Exercise: maximum atomic spin moments for crystals that contain titanium

The table holds calculated maximum atomic spin moments for 9 crystals that contain titanium. The method was LDA, and the program was GPAW 26.7.0. The structures used here come from an earlier relaxation with PBE. The mean atomic mass needs no calculation of the crystal. The formula is enough.

| crystal | max. spin moment of an atom (μB) | mean atomic mass (u) |
|---|---|---|
| Ti3Co3SiGe2 (P-6) | 0.000 | 54.86 |
| Ti3CoRuMo (P4mm) | 0.000 | 66.59 |
| Ti3Pb3S2O2 (C2) | 0.000 | 86.13 |
| TiCoGe (P31m) | 0.001 | 59.81 |
| TiTaNb2Co8 (P3m1) | 0.335 | 73.84 |
| CsTiTlAgF6 (F-43m) | 0.555 | 60.70 |
| TiCo4Mo (P-6m2) | 0.624 | 63.26 |
| Ti4Ga2FeCo5 (Amm2) | 1.436 | 56.79 |
| Hf2TiCrN4 (P-3m1) | 2.064 | 64.11 |

Compare the mean atomic mass with the maximum atomic spin moment. No clear pattern appears. A similar mean atomic mass does not mean a similar maximum atomic spin moment. TiCo4Mo and Hf2TiCrN4 show this. Their mean atomic mass values are 63.26 u and 64.11 u. Their maximum atomic spin moment values are 0.624 μB and 2.064 μB. Keep in mind that calculations of this kind cannot tell us whether every crystal here can be made. Some are known only on paper.